Minimum direct gaps in crystals of space group P2_1/m

This table reports calculated minimum direct gaps for 6 crystals of space group P2_1/m. The calculations used PW91 in GPAW. Geometries were taken from a prior relaxation with PBE. The mean atomic mass requires no calculation, since it is fixed by the chemical formula.

```json
[
  {"crystal": "NaHO", "mean atomic mass (u)": 13.33, "minimum direct gap (eV)": 2.929},
  {"crystal": "ZrTiO4", "mean atomic mass (u)": 33.85, "minimum direct gap (eV)": 2.823},
  {"crystal": "Ag2CO3", "mean atomic mass (u)": 45.96, "minimum direct gap (eV)": 1.191},
  {"crystal": "ZrTiS4", "mean atomic mass (u)": 44.56, "minimum direct gap (eV)": 0.626},
  {"crystal": "ZrTiSe4", "mean atomic mass (u)": 75.83, "minimum direct gap (eV)": 0.341},
  {"crystal": "GeSn2Te2Se", "mean atomic mass (u)": 107.37, "minimum direct gap (eV)": 0.298}
]
```

The minimum direct gap of NaHO, 2.929 eV, is the largest minimum direct gap in the set. At the other end lies GeSn2Te2Se, with 0.298 eV. A higher mean atomic mass generally goes with a smaller minimum direct gap in this set. The tendency does not hold for Ag2CO3 relative to ZrTiS4: with 45.96 u against 44.56 u, Ag2CO3 has the higher mean atomic mass, but its minimum direct gap of 1.191 eV is larger than that of ZrTiS4, 0.626 eV. For ZrTiO4 2.823 eV, ZrTiS4 0.626 eV, ZrTiSe4 0.341 eV, which differ only in one element taken down a group, the minimum direct gap falls steadily.